This brief covers 18 films that contain tellurium. For each, it gives mean nearest-neighbour distance and surface energy. The values come from PET-OMat-S calculations run in UPET.

| crystal | crystal structure | film | mean nearest-neighbour distance (Å) | surface energy (J/m²) |
|---|---|---|---|---|
| CuBiTeO(100) | P4/nmm | 8.0 Å | 2.356 | 0.288 |
| Zn2TeS(11-20) | R3m | 8.1 Å | 2.394 | 0.166 |
| CrNiTe2(11-20) | P-3m1 | 4.0 Å | 2.588 | 0.217 |
| Ti3Te4(001) | C2/m | 6.2 Å | 2.638 | 0.608 |
| MgZnTe2(11-20) | R3m | 6.6 Å | 2.672 | 0.278 |
| Zn2CdHg2Te5(010) | Imm2 | 4.5 Å | 2.697 | 0.126 |
| PdTe2(001) | Pa-3 | 13.3 Å | 2.734 | 0.217 |
| ZnHg2Te3(010) | Imm2 | 13.3 Å | 2.735 | 0.106 |
| Sc2Ge2Te4Se(010) | Cm | 11.5 Å | 2.740 | 0.102 |
| MgCdTe2(11-20) | P3m1 | 9.3 Å | 2.783 | 0.215 |
| CdTe(10-10) | wurtzite | 8.1 Å | 2.796 | 0.166 |
| ZrTe(010) | Pnma | 5.7 Å | 2.847 | 0.835 |
| MgTe(001) | rock salt | 9.0 Å | 2.914 | 0.266 |
| Pb2TeSe(11-20) | R-3m | 9.0 Å | 2.944 | 0.215 |
| InTe(101) | I4/mcm | 5.5 Å | 2.944 | 0.095 |
| Pb3TeSe2(001) | Immm | 13.2 Å | 2.966 | 0.275 |
| CaTe(110) | rock salt | 11.1 Å | 3.129 | 0.611 |
| Cs2Te3(110) | Cmc2_1 | 20.6 Å | 3.224 | 0.095 |

The surface energy and the mean nearest-neighbour distance show no clear relation in this table. At the top of the mean nearest-neighbour distance range is Cs2Te3(110), with 3.224 Å. At the bottom is CuBiTeO(100), with 2.356 Å.